Crystals of space group I4/mmm that contain selenium: minimum direct gap, density, mean nearest-neighbour distance and formation energy

The table below lists the calculated minimum direct gap, density, mean nearest-neighbour distance and formation energy of 8 crystals of space group I4/mmm that contain selenium. All values were obtained with r2SCAN in GPAW 26.7.0.

```json
[
  {"crystal": "Bi2SeO2", "minimum direct gap (eV)": 1.781, "density (g/cm³)": 9.437, "mean nearest-neighbour distance (Å)": 2.514, "formation energy (eV/atom)": -1.03},
  {"crystal": "SnPb2Se3", "minimum direct gap (eV)": 0.153, "density (g/cm³)": 7.433, "mean nearest-neighbour distance (Å)": 3.030, "formation energy (eV/atom)": -0.58},
  {"crystal": "CdPb2SeS2", "minimum direct gap (eV)": 1.230, "density (g/cm³)": 7.281, "mean nearest-neighbour distance (Å)": 2.786, "formation energy (eV/atom)": -0.66},
  {"crystal": "MgPb2TeSe2", "minimum direct gap (eV)": 1.338, "density (g/cm³)": 7.074, "mean nearest-neighbour distance (Å)": 2.922, "formation energy (eV/atom)": -0.78},
  {"crystal": "BaCu2Se2", "minimum direct gap (eV)": 0.643, "density (g/cm³)": 6.481, "mean nearest-neighbour distance (Å)": 2.685, "formation energy (eV/atom)": -1.02},
  {"crystal": "MgPb2SeS2", "minimum direct gap (eV)": 1.525, "density (g/cm³)": 6.476, "mean nearest-neighbour distance (Å)": 2.714, "formation energy (eV/atom)": -0.93},
  {"crystal": "Na2HgSe2", "minimum direct gap (eV)": 1.788, "density (g/cm³)": 4.540, "mean nearest-neighbour distance (Å)": 2.669, "formation energy (eV/atom)": -0.88},
  {"crystal": "NaAgSe", "minimum direct gap (eV)": 2.389, "density (g/cm³)": 3.687, "mean nearest-neighbour distance (Å)": 2.600, "formation energy (eV/atom)": -0.65}
]
```

The minimum direct gap ranges from 0.153 eV for SnPb2Se3 to 2.389 eV for NaAgSe. When the crystals are compared pairwise, the one with the larger minimum direct gap mostly has the smaller mean nearest-neighbour distance. An exception is found in MgPb2TeSe2 and BaCu2Se2. The minimum direct gap is 1.338 eV for MgPb2TeSe2 and 0.643 eV for BaCu2Se2, so MgPb2TeSe2 has the larger minimum direct gap, while its mean nearest-neighbour distance, 2.922 Å, is larger than that of BaCu2Se2, 2.685 Å.

Not every crystal considered here is necessarily one that can be made. The calculations do not decide this, and some of the structures exist only on paper.